Below are the formation energy, band gap and volume per atom for 19 crystals of space group R3m that contain sulfur. All values were calculated with LDA using SIESTA.

```
crystal     formation energy (eV/atom)  band gap (eV)  volume per atom (Å³)
CdPbS2                         -0.5494          0.974                28.182
GaAuTeS                        -0.1979          0.000                24.709
InAgS2                         -0.5072          0.426                21.001
Hg5TeSe2S2                     -0.2346          0.000                27.930
Mg2SnPb2S5                     -0.9979          0.266                21.843
Zn4CdSe2S3                     -0.7011          1.387                21.221
GeSnBi2S5                      -0.4388          0.000                23.700
ZnPbSeS                        -0.4651          0.330                26.454
TiSeS                          -1.2305          0.000                19.424
Hg2SeS                         -0.2680          0.000                26.526
MgHgS2                         -0.9550          0.812                23.516
InAuTeS                        -0.1575          0.000                26.874
Zn3HgPbS5                      -0.5624          0.577                22.558
PbSb2Te2S2                     -0.1399          0.000                26.835
CdSnTeS                        -0.4173          0.000                24.772
ZnGaPS                         -0.5847          1.861                19.572
TaNb3S8                        -1.3493          0.000                18.091
ScAuTeS                        -0.7371          0.000                24.786
InBi3S6                        -0.5611          0.480                23.729
```

CdPbS2 has the largest volume per atom in the table, 28.182 Å³, and TaNb3S8 the smallest, 18.091 Å³. On the whole, the volume per atom is larger where the formation energy is higher.

The tendency does not hold for GaAuTeS and CdPbS2: GaAuTeS has the higher formation energy, -0.1979 eV/atom against -0.5494 eV/atom, but a smaller volume per atom, 24.709 Å³ against 28.182 Å³. Another case to look at is InAgS2 compared with ScAuTeS. Although InAgS2 has the higher formation energy of the two, at -0.5072 eV/atom against -0.7371 eV/atom, its volume per atom is smaller: 21.001 Å³ for InAgS2, 24.786 Å³ for ScAuTeS. A mean volume per atom of 25.984 Å³ is found for the 6 crystals that contain tellurium, and one of 22.755 Å³ for the others. As a rule, LDA tends to give smaller band gaps than those found by measurement. Usually, calculations with LDA underestimate volumes slightly, and the densities end up slightly too high.